Using SevenNet with SevenNet-0, change in volume per atom and distance to the site's neighbours were computed for 9 aluminium-doped crystals that contain gallium, and these values make up the table below.

```
crystal,crystal structure,defect,change in volume (%),mean distance to neighbours (Å)
Mg2Ga3Ru,R-3m,"Al-doped, cell of 24 atoms",0.1,2.84
GaW3,Pm-3n,"Al-doped, cell of 32 atoms",0.0,2.79
V3Ga,Pm-3n,"Al-doped, cell of 32 atoms",0.2,2.67
LiGaTe2,I-42d,"Al-doped, cell of 40 atoms",0.0,2.64
Ga7AsP6,Imm2,"Al-doped, cell of 28 atoms",0.0,2.37
Ga2SeS2,I4_1md,"Al-doped, cell of 30 atoms",-0.2,2.32
Ga2CS,Cm,"Al-doped, +3.6% biaxial strain in the (10-10) plane, cell of 32 atoms",-0.3,2.07
Ga3InO6,R3,"Al-doped, cell of 40 atoms",-0.9,1.98
NbGaO4,C2/m,"Al-doped, cell of 36 atoms",-1.0,1.94
```

Distance to the site's neighbours and change in volume per atom tend to move together here, a larger distance to the site's neighbours mostly coming with a larger change in volume per atom. Compare Al-doped Mg2Ga3Ru with Al-doped V3Ga. With 2.84 Å against 2.67 Å, Al-doped Mg2Ga3Ru has the larger distance to the site's neighbours, and still its change in volume per atom is smaller: 0.1 % against 0.2 %. Reading down the column, Al-doped V3Ga has the largest change in volume per atom, 0.2 %, and Al-doped NbGaO4 the smallest, −1.0 %.